### Single layers that contain chlorine: mean nearest-neighbour distance and net spin moment per atom

Here we turn to 7 single layers that contain chlorine. Their mean nearest-neighbour distance and net spin moment per atom, as calculated with AM05 in SIESTA, are listed in the table that follows.

```
crystal  mean nearest-neighbour distance (Å)  net moment per atom (μB)
VClO                                    2.09                      0.67
TiCl3                                   2.41                      0.25
CoRuCl6                                 2.25                      0.09
CrCl3                                   2.33                      0.75
FeClO                                   2.04                      1.32
TiCrCl6                                 2.37                      0.50
FeCl2                                   2.44                      1.33
```

The net spin moment per atom ranges from 0.09 μB for CoRuCl6 up to 1.33 μB for FeCl2. Comparing the mean nearest-neighbour distance with the net spin moment per atom, we find no clear pattern connecting the two for these crystals.